Calculations with LDA in CP2K gave the Fermi velocity, density of states near the Fermi level, Debye temperature and lattice parameter a shown here for 8 crystals of the Cu3Au type.

```
crystal  mean Fermi velocity (×10⁵ m/s)  DOS within 0.2 eV of the Fermi level (states/eV per atom)  elastic Debye temperature (K)  a (Å)
ZnNi3                               2.5                                                       1.03                            435   3.48
TiZn3                               3.7                                                       0.76                            376   3.81
La3Al                               3.7                                                       1.19                            203   4.89
MnZn3                               5.1                                                       0.52                            395   3.70
YIn3                                7.3                                                       0.43                            238   4.51
Al3Cu                              12.5                                                       0.34                            421   3.85
Ti3Hg                               2.3                                                       1.18                            327   4.04
CaTl3                               9.2                                                       0.53                            141   4.71
```

The table shows a tendency for the lattice parameter a to be smaller in crystals whose Debye temperature is higher. An exception is La3Al: its Debye temperature is higher than that of CaTl3 (203 K against 141 K), but its lattice parameter a is larger (4.89 Å against 4.71 Å).

CaTl3 has the lowest Debye temperature in the table, at 141 K. The highest Debye temperature, 435 K, is found for ZnNi3. Mean Debye temperature: 402 K for the 3 crystals that contain zinc, 266 K for the rest.